For this table we took 10 crystals that contain gallium and ran SevenNet-l3i5 calculations in SevenNet to get their volume per atom, Debye temperature and shear modulus.

| crystal | structure | volume per atom (Å³) | elastic Debye temperature (K) | shear modulus (GPa) |
|---|---|---|---|---|
| GaAlSb2 | Pmn2_1 | 29.9 | 203.16 | 17 |
| GaInSe2 | P2/m | 24.5 | 213.02 | 20 |
| Al3Ga3As5P | Cm | 23.1 | 321.33 | 32 |
| Al3Ga3As2P4 | Cm | 21.6 | 381.34 | 37 |
| GaInCu2O4 | P-3m1 | 12.7 | 381.96 | 43 |
| YGa2InO6 | R3 | 12.0 | 460.72 | 61 |
| MgScGaO4 | R3m | 11.6 | 572.96 | 63 |
| VGaSi2O8 | I-4m2 | 9.8 | 642.65 | 73 |
| AlGa3In2N6 | P31m | 12.9 | 508.25 | 76 |
| AlGaIn2O6 | P-6m2 | 11.6 | 522.93 | 76 |

Crystals whose Debye temperature was higher usually had a volume per atom that was smaller, with some exceptions. Take AlGa3In2N6 and GaInCu2O4. AlGa3In2N6 had a higher Debye temperature (508.25 K vs. 381.96 K) but a larger volume per atom (12.9 Å³ vs. 12.7 Å³), which went against the trend. For volume per atom, the range ran from 9.8 Å³ for VGaSi2O8 up to 29.9 Å³ for GaAlSb2. Al3Ga3As2P4 and GaInCu2O4 had nearly the same Debye temperature, 381.34 K and 381.96 K, but clearly different volumes per atom, 21.6 Å³ and 12.7 Å³. The 5 crystals that contain oxygen had a mean volume per atom of 11.5 Å³, compared with 22.4 Å³ for the others.